# Mean nearest-neighbour distance and density of states near the Fermi level of crystals of space group P3m1 that contain nitrogen

The values in this table were calculated, not taken from elsewhere: mean nearest-neighbour distance and density of states near the Fermi level for 14 crystals of space group P3m1 that contain nitrogen, from PBEsol runs in Quantum ESPRESSO. The mean atomic mass was derived from the formula rather than from the runs.

| crystal | mean atomic mass (u) | mean nearest-neighbour distance (Å) | DOS within 0.2 eV of the Fermi level (states/eV per atom) |
|---|---|---|---|
| In3As2N | 84.72 | 2.3955 | 0.133 |
| Al3PN2 | 23.32 | 1.9897 | 0.136 |
| AlGa2AsN2 | 44.89 | 2.0055 | 0.149 |
| B4AsN3 | 20.02 | 1.6175 | 0.194 |
| BSbN2 | 40.15 | 1.7352 | 0.234 |
| Nb2W2CN3 | 75.94 | 2.1669 | 0.251 |
| Zr2Hf2CN3 | 74.18 | 2.2592 | 0.257 |
| VW2CN2 | 76.44 | 2.1310 | 0.338 |
| ZrHfNbN3 | 67.44 | 2.2216 | 0.344 |
| HfMo2CN2 | 68.40 | 2.1541 | 0.470 |
| ZrTiVN3 | 38.68 | 2.1168 | 0.493 |
| CrWCN | 65.46 | 2.0800 | 0.513 |
| HfV2CN2 | 53.40 | 2.0955 | 0.576 |
| TaCrRu2N4 | 61.39 | 2.0558 | 0.765 |

There was a general tendency for a larger mean nearest-neighbour distance to go with a higher mean atomic mass. One exception was ZrHfNbN3: its mean nearest-neighbour distance was larger than that of VW2CN2 (2.2216 Å against 2.1310 Å), yet its mean atomic mass was lower (67.44 u against 76.44 u).

The comparison of ZrTiVN3 with TaCrRu2N4 was one more case that did not follow the trend. The mean nearest-neighbour distance was larger for ZrTiVN3, at 2.1168 Å compared with 2.0558 Å for TaCrRu2N4, yet the mean atomic mass of ZrTiVN3 was lower, at 38.68 u compared with 61.39 u. A close pair in mean nearest-neighbour distance was VW2CN2 and ZrTiVN3, at 2.1310 Å and 2.1168 Å. Their mean atomic mass was not close at all: 76.44 u and 38.68 u.